Crystals that contain cadmium: mean nearest-neighbour distance and minimum direct gap

VASP 6.6.1 calculations at the r2SCAN+D4 level provide the mean nearest-neighbour distance and minimum direct gap listed here for 10 crystals that contain cadmium. No calculation is involved in the mean atomic mass, which is taken from the formula.

| crystal | structure | mean atomic mass (u) | mean nearest-neighbour distance (Å) | minimum direct gap (eV) |
|---|---|---|---|---|
| Cd2HgSe3 | P3m1 | 110.4 | 2.6529 | 0.300 |
| Cd2HgS3 | P3m1 | 86.9 | 2.5432 | 0.766 |
| Cd2SeS | P3m1 | 84.0 | 2.5669 | 1.226 |
| MgCdO2 | P3m1 | 42.2 | 2.0167 | 1.256 |
| Cd3H4O5 | P-3m1 | 35.1 | 1.4177 | 1.430 |
| CdS | wurtzite | 72.2 | 2.5371 | 1.647 |
| CdS | rock salt | 72.2 | 2.7186 | 2.418 |
| KCdCO3F | P-6m2 | 32.9 | 1.7588 | 2.672 |
| CaCdBr4 | P2/m | 78.7 | 2.8204 | 3.641 |
| KCdF3 | cubic perovskite | 41.7 | 2.3772 | 5.626 |

As a rule, a higher mean atomic mass goes with a larger mean nearest-neighbour distance in this table, though not in every case. One exception is Cd2HgS3: its mean atomic mass is higher than that of CdS (rock salt) (86.9 u against 72.2 u), yet its mean nearest-neighbour distance is smaller (2.5432 Å against 2.7186 Å). The largest mean nearest-neighbour distance in the table belongs to CaCdBr4 (2.8204 Å), the smallest to Cd3H4O5 (1.4177 Å).